## Calculated lattice parameter a and minimum direct gap of crystals of space group R3 that contain oxygen

For 9 crystals of space group R3 that contain oxygen, the table gives lattice parameter a and minimum direct gap. The values come from PBEsol calculations that I run in VASP. The mean atomic mass is not a calculated result. It follows from the formula alone.

```
crystal,mean atomic mass (u),a (Å),minimum direct gap (eV)
NaNb2CuO6,37,5.31,0.88
BaZrFe2O6,44,5.43,0.91
Ce2SnPbO6,70,6.17,1.25
MgIn2GeO6,42,5.26,2.05
TiWH2O6,33,4.58,2.45
Al2Ga5BiO12,40,5.08,2.58
LiAlSn2O6,37,5.19,2.66
VBe2BO6,18,4.58,3.03
Mg2HfSnO6,44,5.28,3.45
```

Of the crystals in the table, 3 contain tin. Their mean lattice parameter a is 5.55 Å, against 5.04 Å for the others. On the whole, the mean atomic mass rises with the lattice parameter a: where the lattice parameter a is larger, the mean atomic mass tends to be higher too. Compare NaNb2CuO6 with MgIn2GeO6. The lattice parameter a is 5.31 Å for NaNb2CuO6 and 5.26 Å for MgIn2GeO6. The mean atomic mass is 37 u and 42 u. So NaNb2CuO6 has the larger lattice parameter a and yet the lower mean atomic mass. Calculations of this kind cannot show that all of these crystals can be made. Some of them exist only on paper.